Listed here are 10 crystals with the rutile structure with their lattice parameter c, mean nearest-neighbour distance, maximum zone-centre phonon frequency without LO shift and minimum optical phonon frequency, as calculated with LDA in SIESTA 5.4.2.

| crystal | c (Å) | mean nearest-neighbour distance (Å) | max. phonon at Γ, no LO shift (cm⁻¹) | min. optical phonon at Γ (cm⁻¹) |
|---|---|---|---|---|
| Na2O | 3.57 | 2.24 | 371.6 | 58 |
| CoF2 | 3.06 | 1.96 | 482.6 | 43 |
| NiF2 | 3.01 | 1.94 | 515.0 | 38 |
| MgF2 | 3.05 | 1.96 | 522.2 | 56 |
| ZnF2 | 3.12 | 1.98 | 545.7 | −46 |
| PbO2 | 3.45 | 2.17 | 619.8 | −87 |
| VO2 | 2.77 | 1.89 | 731.0 | −171 |
| Li2O | 3.02 | 1.87 | 736.2 | 145 |
| OsO2 | 3.17 | 1.93 | 771.5 | 157 |
| RhO2 | 3.07 | 1.92 | 780.7 | 127 |

- A larger mean nearest-neighbour distance mostly goes with a larger lattice parameter c in this table.
- The lattice parameter c of CoF2 is smaller than that of OsO2 (3.06 Å against 3.17 Å), even though CoF2 has the larger mean nearest-neighbour distance (1.96 Å against 1.93 Å).
- Another case that does not fit is NiF2 compared with RhO2. With 1.94 Å against 1.92 Å, NiF2 has the larger mean nearest-neighbour distance, and still its lattice parameter c of 3.01 Å is smaller than the 3.07 Å I obtain for RhO2.
- No crystal here exceeds the lattice parameter c of Na2O, which is 3.57 Å, and none falls below that of VO2, which is 2.77 Å.

A negative entry in the phonon table is not a true negative frequency but an imaginary one, and it tells me that the structure cannot be stable in this form.